### Crystals that contain lanthanum, band gap, volume per atom and density from calculation

The table lists the band gap, volume per atom and density of 9 crystals that contain lanthanum, calculated with MS2 in VASP 6.6.1.

| crystal | structure | band gap (eV) | volume per atom (Å³) | density (g/cm³) |
|---|---|---|---|---|
| Ca2La | cubic Laves | 0.00 | 43.50 | 2.8 |
| LaBr3 | P6_3/m | 3.69 | 31.48 | 5.0 |
| La3AlB | Pm-3m | 0.00 | 29.27 | 5.2 |
| LaMg2 | cubic Laves | 0.00 | 27.70 | 3.7 |
| LaP | rock salt | 0.00 | 27.50 | 5.1 |
| La2O3 | P-3m1 | 4.01 | 16.18 | 6.7 |
| LaFe4P12 | Im-3 | 0.00 | 13.87 | 5.2 |
| KLaZr2O6 | I-42m | 4.01 | 13.83 | 5.5 |
| KLaZrTiO6 | I-4 | 2.98 | 12.85 | 5.3 |

A larger volume per atom is mostly accompanied by a lower density. For La2O3 and KLaZrTiO6 the trend does not hold: La2O3 has the larger volume per atom (16.18 Å³, 12.85 Å³ for KLaZrTiO6), and its density of 6.7 g/cm³ is higher than the 5.3 g/cm³ of KLaZrTiO6. La2O3 is the denser of the two even though its atoms occupy more volume. The reason is mass: its mean atomic mass is 65.2 u, compared with 41.3 u for KLaZrTiO6, and density equals mean atomic mass divided by volume per atom. Crystals that contain oxygen (3 in total) show a mean volume per atom of 14.29 Å³, compared with 28.89 Å³ for the others. The largest volume per atom is found for Ca2La, the smallest volume per atom for KLaZrTiO6.